## Elastic constant C11, density and bulk modulus across crystals that contain antimony, as calculated

Each of the 15 crystals that contain antimony in this table has its elastic constant C11, density and bulk modulus from a PET-OMAD-S calculation run in UPET. A calculation can describe a crystal without showing that it can be made. Some of the crystals here exist only on paper.

| crystal | structure | C11 (GPa) | density (g/cm³) | bulk modulus (GPa) |
|---|---|---|---|---|
| ZrIrSb | half-Heusler | 238.6 | 10.8 | 172 |
| InCuAu2Sb | P3m1 | 121.5 | 11.7 | 92 |
| Ga8SbP5N2 | R3m | 131.1 | 4.8 | 84 |
| YAgSb2 | P4/nmm | 120.5 | 7.8 | 71 |
| Al2SbAs | P3m1 | 96.9 | 4.0 | 57 |
| Sb4C3 | R-3m | 144.9 | 6.7 | 56 |
| In3CuSb2S2 | P-4m2 | 91.1 | 5.5 | 53 |
| Ga3Sb2As | P3m1 | 93.5 | 5.5 | 52 |
| Al4In3Sb4As3 | R3m | 88.8 | 4.8 | 51 |
| Ga2InBiSb2 | P3m1 | 74.3 | 6.2 | 43 |
| GaInSb2 | P-4m2 | 78.0 | 5.6 | 43 |
| Li2NbSbSe6 | R-3 | 59.1 | 5.4 | 41 |
| BaSrHgSb2 | P3m1 | 59.3 | 6.5 | 34 |
| Ba2Sb | I4/mmm | 40.3 | 5.3 | 25 |
| K3Sb | Fm-3m | 15.9 | 2.7 | 13 |

- Of all the crystals listed, ZrIrSb has the highest bulk modulus (172 GPa) and K3Sb the lowest bulk modulus (13 GPa).
- Where the bulk modulus is higher, the elastic constant C11 is usually higher too.
- One pair that goes against it is InCuAu2Sb and Sb4C3. Although InCuAu2Sb has the higher bulk modulus, 92 GPa compared with 56 GPa, its elastic constant C11 of 121.5 GPa is lower than the 144.9 GPa of Sb4C3.